## Density of states near the Fermi level and work function across films that contain arsenic

This table holds density of states near the Fermi level and work function for 12 films that contain arsenic, all calculated in GPAW 26.7.0 at the LDA level. The crystal structures used here had been relaxed with r2SCAN.

| crystal | crystal structure | film | DOS within 0.2 eV of the Fermi level (states/eV per atom) | work function (eV) |
|---|---|---|---|---|
| BaRh2As2(101) | I4/mmm | 3.8 Å | 1.173 | 4.55 |
| NiAs(10-10) | NiAs type | 15.6 Å | 0.585 | 5.11 |
| TaNbAsP(010) | Imm2 | 6.8 Å | 0.553 | 4.94 |
| Sc6As2S(110) | C2/m | 14.1 Å | 1.291 | 3.54 |
| SnAs(110) | rock salt | 16.2 Å | 0.433 | 4.68 |
| TaSiAs(100) | P4/nmm | 8.7 Å | 0.501 | 4.83 |
| NiAs2(100) | Pnnm | 7.1 Å | 0.509 | 5.08 |
| LiCoAs(001) | P4/nmm | 18.2 Å | 0.823 | 3.14 |
| InAs(110) | rock salt | 4.0 Å | 0.367 | 4.80 |
| SrAl2GaAs(11-20) | P3m1 | 6.4 Å | 0.465 | 3.93 |
| AlInAs2(10-10) | P-3m1 | 13.3 Å | 0.433 | 5.14 |
| BaHfAs2(11-20) | R-3m | 10.0 Å | 0.285 | 3.60 |

At the top of the work function range is AlInAs2(10-10) with 5.14 eV. At the bottom is LiCoAs(001) with 3.14 eV. Sorting by work function gives no recognisable pattern in density of states near the Fermi level. The work function of Sc6As2S(110) and BaHfAs2(11-20) is almost equal, 3.54 eV and 3.60 eV. Their density of states near the Fermi level differs clearly: 1.291 states/eV per atom against 0.285 states/eV per atom.